### Calculated mean nearest-neighbour distance and maximum zone-centre phonon frequency without LO shift for crystals of four elements

Here we look at 16 crystals of four elements. For each one, the table gives the mean nearest-neighbour distance and maximum zone-centre phonon frequency without LO shift, calculated with SevenNet-l3i5+D3(BJ) using SevenNet 0.13.0.

\begin{tabular}{lrrr}
\hline
crystal & structure & mean nearest-neighbour distance (Å) & max. phonon at Γ, no LO shift (cm⁻¹) \\
\hline
SnSb2Te2Se2 & R3m & 2.92 & 184 \\
BaCaSO & R3m & 2.70 & 339 \\
K2Li2GeSe4 & Fddd & 2.61 & 416 \\
YTaIBr7 & P1 & 2.58 & 253 \\
ZrHf3N4Cl4 & Cm & 2.32 & 668 \\
Ba7CaHf8O24 & Pm-3m & 2.25 & 818 \\
BaCaSn2O6 & P4/mmm & 2.21 & 777 \\
La2YAlO6 & P4/mmm & 2.11 & 840 \\
Y2GaInN4 & P-42m & 2.09 & 607 \\
Na2NbBiO6 & R3 & 2.07 & 777 \\
BaCaTi2O6 & Imm2 & 2.05 & 784 \\
Ba2Zr2Ti3O12 & R-3 & 2.01 & 729 \\
BaTi2SnO6 & Amm2 & 2.00 & 641 \\
Y2HfTiO7 & Cm & 1.95 & 857 \\
YSc2AlO6 & R32 & 1.94 & 697 \\
GaInB2N4 & P-42m & 1.74 & 849 \\
\hline
\end{tabular}

- As a rule, crystals with a larger mean nearest-neighbour distance have a lower maximum zone-centre phonon frequency without LO shift, though the rule does not hold in every case.
- Ba7CaHf8O24 does not follow this pattern. Its mean nearest-neighbour distance of 2.25 Å is larger than the 2.00 Å of BaTi2SnO6, yet its maximum zone-centre phonon frequency without LO shift, 818 cm⁻¹, is higher than that of BaTi2SnO6 (641 cm⁻¹).
- Likewise, La2YAlO6 and YSc2AlO6 do not fit the tendency. The mean nearest-neighbour distance of La2YAlO6 (2.11 Å) is larger than that of YSc2AlO6 (1.94 Å), while the maximum zone-centre phonon frequency without LO shift of La2YAlO6 (840 cm⁻¹) is higher than the maximum zone-centre phonon frequency without LO shift of YSc2AlO6 (697 cm⁻¹).
- Of all the crystals in the table, SnSb2Te2Se2 has the largest mean nearest-neighbour distance, at 2.92 Å, and GaInB2N4 has the smallest mean nearest-neighbour distance, at 1.74 Å.